**Table of minimum direct gaps for crystals of two elements**

The minimum direct gaps given here for 17 crystals of two elements came from G0W0@PBEsol calculations run in VASP. Before these calculations, all structures were relaxed with rev-vdW-DF2. Mean atomic masses were taken from the formulas, not from the calculations.

| crystal | minimum direct gap (eV) | mean atomic mass (u) |
|---|---|---|
| PbSe (rock salt) | 0.703 | 143.1 |
| PbBr2 (R-3m) | 3.642 | 122.3 |
| PbBr2 (P6_3mc) | 3.631 | 122.3 |
| InI (Cmcm) | 1.890 | 120.9 |
| SnSe (Pnma) | 0.929 | 98.8 |
| GeSe (Pnma) | 1.173 | 75.8 |
| GeS (Pnma) | 1.510 | 52.3 |
| GaN (P6_3/mmc) | 2.863 | 41.9 |
| MoO3 (P2_1/m) | 4.079 | 36.0 |
| Si3H (P-3m1) | 2.041 | 21.3 |
| AlN (P6_3/mmc) | 3.972 | 20.5 |
| BN (Fmm2) | 6.239 | 12.4 |
| BN (zinc blende) | 11.011 | 12.4 |
| BN (P6_3/mmc) | 5.140 | 12.4 |
| BN (wurtzite) | 10.178 | 12.4 |
| BN (P-6m2) | 6.109 | 12.4 |
| BN (NiAs type) | 5.983 | 12.4 |

At the two ends of the range of minimum direct gap stood BN (zinc blende) with 11.011 eV and PbSe with 0.703 eV. In most pairs of crystals, the one with the larger minimum direct gap had the lower mean atomic mass.

PbBr2 (R-3m) and GeS did not fit this. The minimum direct gap of PbBr2 (R-3m) was larger (3.642 eV against 1.510 eV), but its mean atomic mass, 122.3 u, was higher than the 52.3 u of GeS. The mean minimum direct gap was 7.443 eV for the 6 crystals that contain boron and 2.403 eV for the rest.